## Table of minimum direct gap and effective electron mass for crystals that contain nitrogen

The table lists minimum direct gap and effective electron mass for 10 crystals that contain nitrogen, all calculated with PBE in Quantum ESPRESSO 7.5.

| crystal | structure | minimum direct gap (eV) | electron mass (mₑ) |
|---|---|---|---|
| Ga3InN4 | Cm | 0.9 | 0.103 |
| ScIn2N3 | P-3m1 | 1.0 | 0.148 |
| Sc5InN6 | Cmmm | 0.6 | 0.280 |
| ScAl3Ga2N6 | Cm | 3.1 | 0.290 |
| Al3PN2 | Cmc2_1 | 2.6 | 0.388 |
| Al4GaN5 | C2/m | 3.6 | 0.399 |
| Sc4AlInN6 | C2 | 1.8 | 0.419 |
| YSc2GaN4 | P4mm | 0.5 | 0.464 |
| Zr2N2O | P1 | 2.0 | 1.008 |
| Ti3N2O3 | Cmc2_1 | 1.9 | 1.386 |

Plotted against each other, minimum direct gap and effective electron mass scatter without a clear trend in this set. Among the 4 crystals that contain indium, the mean effective electron mass comes to 0.237 mₑ, while the others have a mean of 0.656 mₑ. At the top of the range sits Ti3N2O3, with an effective electron mass of 1.386 mₑ. Ga3InN4 is at the bottom with 0.103 mₑ.